For 14 crystals of space group C2/c, the minimum direct gaps below were calculated with GLLB-SC in GPAW. All crystal structures had first been relaxed with PBE. The formula alone fixes the mean atomic mass, so it is not a result of the calculations.

```
crystal,mean atomic mass (u),minimum direct gap (eV)
CaAlF5,23.15,12.939
MgSiO3,20.08,8.364
Li6Hf2O7,34.04,7.802
NaMgBO3,17.68,7.263
NaGaSi2O6,24.49,7.203
Li2ZrO3,25.52,7.038
LiTaO3,47.18,6.799
MgH2SeO5,20.59,6.353
Zn3P2O8,29.70,6.281
CsGaS2,66.69,5.569
Ca3Sc2N4,29.57,4.537
Ca3Ga2N4,35.08,3.632
BaS2,67.15,3.019
Si2Ge,42.93,0.870
```

As a tendency, the mean atomic mass is lower where the minimum direct gap is larger. Compare Li6Hf2O7 and MgH2SeO5: Li6Hf2O7 has the larger minimum direct gap (7.802 eV, 6.353 eV), but the higher mean atomic mass (34.04 u, 20.59 u). Likewise, LiTaO3 has a larger minimum direct gap than Ca3Sc2N4, 6.799 eV compared with 4.537 eV, and still its mean atomic mass is higher, 47.18 u compared with 29.57 u. These results say nothing about whether each crystal can be made. Some exist only on paper.